Comparison of point defects in crystals that contain germanium by calculated density of states near the Fermi level, maximum shift of a host atom and outward shift of the neighbours

The table reports density of states near the Fermi level, maximum shift of a host atom and outward shift of the neighbours for 7 point defects in crystals that contain germanium. These values were not measured but calculated, with r2SCAN in GPAW.

| crystal | crystal structure | defect | DOS within 0.4 eV of the Fermi level (states/eV per atom) | max. shift of a host atom (Å) | mean outward shift of neighbours (Å) |
|---|---|---|---|---|---|
| NbGe3 | Pm-3n | Nb vacancy, cell of 31 atoms | 0.785 | 0.1 | 0.0 |
| LiPd2Ge | Heusler | Pd-on-Ge antisite, cell of 32 atoms | 0.419 | 0.1 | 0.1 |
| Ge7C | P-43m | Ge vacancy (next to 4 Ge), cell of 31 atoms | 0.233 | 0.4 | -0.3 |
| Li2AuGe | F-43m | Au-on-Li antisite (next to 4 Ge and 4 Li), cell of 32 atoms | 0.224 | 0.1 | 0.0 |
| Ge | diamond | Ge vacancy, cell of 31 atoms | 0.197 | 0.2 | -0.2 |
| Ge3C | R3m | C-on-Ge antisite (next to 3 C), cell of 28 atoms | 0.175 | 0.5 | -0.4 |
| Si6GeC5 | Pmm2 | C-on-Si antisite (site 2 of 4), cell of 48 atoms | 0.064 | 0.4 | -0.2 |

Crystals with a larger maximum shift of a host atom tend to have a lower density of states near the Fermi level. The tendency does not hold for the Ge vacancy in Ge7C and the Ge vacancy in Ge. With a maximum shift of a host atom of 0.4 Å, the Ge vacancy in Ge7C exceeds the Ge vacancy in Ge (0.2 Å), but its density of states near the Fermi level, 0.233 states/eV per atom, is higher than that of the Ge vacancy in Ge, 0.197 states/eV per atom. The density of states near the Fermi level is highest for the Nb vacancy in NbGe3 (0.785 states/eV per atom) and lowest for the C-on-Si antisite in Si6GeC5 (0.064 states/eV per atom).